We used GPAW 26.7.0 with PBE to calculate the electron affinity, ionisation energy and band gap of 15 films that contain titanium. The table shows the values. The crystal structures had been relaxed beforehand with PBEsol.

```
crystal,crystal structure,film,electron affinity (eV),ionisation energy (eV),band gap (eV)
TiSiGeC(11-20),P3m1,3.6 Å,3.2,3.414,0.23
TiC(110),zinc blende,6.7 Å,3.4,3.730,0.33
TiSiC2(11-20),P3m1,4.9 Å,3.8,4.219,0.41
RbTiPBr2(11-20),P-6m2,4.2 Å,2.7,3.257,0.58
MgTiIn2N4(11-20),P-6m2,3.5 Å,3.5,4.130,0.62
TiSi3C4(11-20),P3m1,7.8 Å,4.1,4.833,0.76
TiGeO4(100),Pmn2_1,4.4 Å,5.6,6.598,0.96
TiS2(110),I-42d,9.5 Å,5.2,6.458,1.22
ZrTiS4(010),P2_1/m,3.7 Å,4.9,6.341,1.40
MgHfTiO5(001),C2/m,10.1 Å,4.0,5.691,1.70
ZrTiO4(100),I-4m2,9.7 Å,4.1,6.452,2.31
TiO2(100),rutile,9.2 Å,5.3,7.659,2.33
TiGe2O6(001),C2,5.8 Å,4.6,7.140,2.52
HfTiO4(110),Pmc2_1,7.1 Å,4.1,7.512,3.44
Sc2TiSiO7(010),Cm,13.0 Å,2.5,6.236,3.72
```

The band gap ranges from 0.23 eV for TiSiGeC(11-20) to 3.72 eV for Sc2TiSiO7(010). The band gap tends to be larger in crystals whose ionisation energy is higher.

The tendency does not hold for TiGeO4(100) and Sc2TiSiO7(010). Although the ionisation energy of TiGeO4(100) is higher (6.598 eV against 6.236 eV), its band gap is smaller (0.96 eV against 3.72 eV). TiC(110) and RbTiPBr2(11-20) are also an exception. TiC(110) has the higher ionisation energy (3.730 eV against 3.257 eV), yet its band gap is smaller (0.33 eV against 0.58 eV). Crystals that contain oxygen (7 of them) have a mean band gap of 2.43 eV, compared with 0.69 eV for the others. The ionisation energy of ZrTiS4(010) (6.341 eV) is close to that of Sc2TiSiO7(010) (6.236 eV). The band gap, however, is 1.40 eV for ZrTiS4(010) and 3.72 eV for Sc2TiSiO7(010).